### Calculated surface energy and work function for films that contain gold

The table lists 15 films that contain gold with their surface energy and work function. All values were calculated with LDA in GPAW.

```
crystal         crystal structure    film  surface energy (J/m²)  work function (eV)
Cu2Au(11-20)            CdI2 type   5.4 Å                   1.57               5.082
AlAu2(110)                 I4/mmm  11.7 Å                   0.98               4.987
InAu3(001)                   Pmmn  10.2 Å                   0.87               4.984
Al3CoAu(11-20)               P3m1   6.1 Å                   1.70               4.838
InCoCuAu(110)               F-43m   4.3 Å                   1.35               4.793
AgAu2Sn(11-20)              P-6m2   6.2 Å                   0.89               4.735
AgAuSn2(10-10)              P-3m1   3.7 Å                   0.70               4.573
Al2Au(111)           antifluorite  10.4 Å                   1.30               4.423
AuSn4(110)                   Ccce   8.5 Å                   0.59               4.347
AuSn2(111)               fluorite  15.3 Å                   0.57               4.328
LuAuGe(11-20)              P6_3mc   8.7 Å                   1.61               4.305
AuSn(11-20)             NiAs type   4.3 Å                   0.76               4.300
Zr2Au(001)                 I4/mmm  22.8 Å                   2.49               4.191
LiAuSn2(10-10)              P-3m1   7.4 Å                   0.71               3.768
Ca2Au2Pb(100)              P4/mbm   3.9 Å                   1.00               3.530
```

At the top of the range lies Cu2Au(11-20), with a work function of 5.082 eV. At the bottom lies Ca2Au2Pb(100), with 3.530 eV. No clear connection between the surface energy and the work function can be seen here.